Each row is one of 10 crystals that contain nickel, and the columns give its elastic constant C33, mean nearest-neighbour distance and bulk modulus as calculated with PBEsol using SIESTA 5.4.2.

```
crystal     structure  C33 (GPa)  mean nearest-neighbour distance (Å)  bulk modulus (GPa)
Li4NiHg2Sn        R3m     123.47                                2.637               66.22
NiCu2PbS4         I-4      83.48                                2.260               77.99
SrNiF6           R-3m     185.25                                1.892               79.84
NiPdBi2         P-3m1     136.16                                2.720              101.59
MgNi4S6           R-3     184.72                                2.311              123.47
NiCu2Ag         I-4m2     200.66                                2.598              166.48
InNi2Cu        P4/mmm     205.44                                2.604              166.71
Al4Ni3Pt           R3     275.43                                2.428              175.69
Al2NiRu        P4/mmm     331.83                                2.539              192.31
NiCu6Pt        P4/mmm     235.96                                2.501              198.26
```

- As a rule, the higher the elastic constant C33, the higher the bulk modulus, though not without exceptions.
- One pair that goes against it is Li4NiHg2Sn (elastic constant C33 123.47 GPa, bulk modulus 66.22 GPa) and NiCu2PbS4 (elastic constant C33 83.48 GPa, bulk modulus 77.99 GPa). Li4NiHg2Sn has the higher elastic constant C33, yet its bulk modulus is lower.
- The bulk modulus ranges from 66.22 GPa for Li4NiHg2Sn up to 198.26 GPa for NiCu6Pt.